For this exercise I calculated the change in volume per atom, distance to the site's neighbours and substitution energy of 18 platinum-doped crystals with SevenNet-0, running SevenNet, and collected the results in the table below.

| crystal | crystal structure | defect | change in volume (%) | mean distance to neighbours (Å) | substitution energy (eV) |
|---|---|---|---|---|---|
| ZnS | zinc blende | Pt-doped, cell of 32 atoms | 0.021 | 2.3535 | 1.479 |
| FeNi3 | I4/mmm | Pt-doped, cell of 32 atoms | 1.272 | 2.5665 | 0.407 |
| Fe9Co7 | Pm-3m | Pt-doped, cell of 32 atoms | 1.966 | 2.5565 | 0.264 |
| PdPb2 | I4/mcm | Pt-doped, cell of 24 atoms | 0.119 | 3.0008 | 0.243 |
| GdPd2P2 | I4/mmm | Pt-doped, cell of 25 atoms | 0.246 | 2.4691 | 0.166 |
| CoGe | P2_13 | Pt-doped, cell of 32 atoms | 1.786 | 2.7473 | 0.149 |
| Ru | hcp | Pt-doped, cell of 36 atoms | 0.685 | 2.7596 | 0.049 |
| CoIrSi4 | P4/mmm | Pt-doped, cell of 24 atoms | 0.263 | 2.5154 | 0.004 |
| Pd | fcc | Pt-doped, cell of 27 atoms | 0.013 | 2.7917 | −0.070 |
| NiPdSiGe | Pmc2_1 | Pt-doped, cell of 32 atoms | 1.710 | 2.5215 | −0.162 |
| NiRu | R-3m | Pt-doped, cell of 32 atoms | 1.077 | 2.6806 | −0.167 |
| InCuTeS | R3m | Pt-doped, cell of 28 atoms | 0.634 | 2.5441 | −0.213 |
| Nb2MnCoSb2 | R3m | Pt-doped, cell of 24 atoms | 1.967 | 2.7402 | −0.299 |
| NbCo6Mo | P-6m2 | Pt-doped, cell of 24 atoms | 2.188 | 2.6225 | −0.504 |
| MgCuAs | P4/nmm | Pt-doped, cell of 24 atoms | 1.128 | 2.7784 | −0.533 |
| LiIr | WC type | Pt-doped, cell of 36 atoms | 0.207 | 2.7034 | −0.719 |
| TiFe | CsCl type | Pt-doped, cell of 32 atoms | 1.556 | 2.6504 | −0.733 |
| Al2NiRu | Heusler | Pt-doped, cell of 32 atoms | 1.181 | 2.6081 | −0.843 |

Substitution energy does not follow distance to the site's neighbours here in any way I can make out. Of all entries, Pt-doped PdPb2 has the largest distance to the site's neighbours, at 3.0008 Å, and Pt-doped ZnS the smallest, at 2.3535 Å.

The defect energies are for neutral defects, with atoms exchanged with the pure elements.